The following table gives the calculated formation energy, density and volume per atom for each of 6 crystals that contain nitrogen. All values were obtained with PBE+D3(BJ) in VASP 6.6.1.

| crystal | structure | formation energy (eV/atom) | density (g/cm³) | volume per atom (Å³) |
|---|---|---|---|---|
| LiH4C3N3O4 | P-1 | -0.935 | 1.84 | 9.2 |
| AlB5P2N4 | Amm2 | -0.384 | 2.33 | 11.8 |
| B4SbN3 | Imm2 | 0.121 | 3.20 | 13.4 |
| InBPN | Cm | 0.280 | 4.41 | 16.1 |
| LaBiBr2N2 | Pmm2 | -0.516 | 5.78 | 25.6 |
| MoN | P6_3mc | -0.544 | 9.21 | 9.9 |

A larger volume per atom is generally accompanied by a higher formation energy in this table. One exception is LaBiBr2N2. Its volume per atom of 25.6 Å³ exceeds the 13.4 Å³ of B4SbN3, while its formation energy, at -0.516 eV/atom, is lower than that of B4SbN3, at 0.121 eV/atom. The largest volume per atom in the table belongs to LaBiBr2N2 (25.6 Å³), the smallest to LiH4C3N3O4 (9.2 Å³).